For 10 crystals that contain manganese, we calculated the maximum atomic spin moment, degree of spin polarisation near the Fermi level and density of states near the Fermi level with PBEsol, running VASP. Here is what came out. For the geometry, we relied on structures relaxed earlier with PBE. The mean atomic mass is not a calculated result. It follows directly from the formula.

| crystal | structure | mean atomic mass (u) | max. spin moment of an atom (μB) | degree of spin polarisation (%) | DOS within 0.2 eV of the Fermi level (states/eV per atom) |
|---|---|---|---|---|---|
| Mn2CoAuSb2 | R3m | 101.5 | 3.795 | 75 | 0.329 |
| Mn3FeGe4 | R3 | 63.9 | 2.089 | 51 | 0.552 |
| Mn4Zn3Au | P4/mmm | 76.6 | 3.613 | 34 | 0.636 |
| Mn2Pt3Ir3B2 | P4mm | 129.3 | 4.185 | 31 | 0.495 |
| MnAl3Ni4 | Im-3m | 46.3 | 3.261 | 23 | 0.565 |
| Mn3CrGe4 | R3 | 63.4 | 2.047 | 22 | 0.754 |
| Mn3Zn2Cr3C2 | P-4m2 | 47.6 | 2.354 | 21 | 0.902 |
| Mn3CoSi4 | R3 | 42.0 | 0.618 | 17 | 0.696 |
| MnFe4Co2 | Fmm2 | 56.6 | 2.604 | 8 | 1.046 |
| MnCrAlSb | P2_1 | 63.9 | 2.084 | 5 | 0.766 |

At the top end of the degree of spin polarisation near the Fermi level column is Mn2CoAuSb2 (75 %), and at the bottom end is MnCrAlSb (5 %). On the whole, the degree of spin polarisation near the Fermi level goes down as the density of states near the Fermi level goes up, although some crystals may not fit the trend. The trend does not hold for Mn3FeGe4 compared with Mn2Pt3Ir3B2. With 0.552 states/eV per atom against 0.495 states/eV per atom, Mn3FeGe4 has the higher density of states near the Fermi level, but its degree of spin polarisation near the Fermi level of 51 % is higher than that of Mn2Pt3Ir3B2, which is 31 %.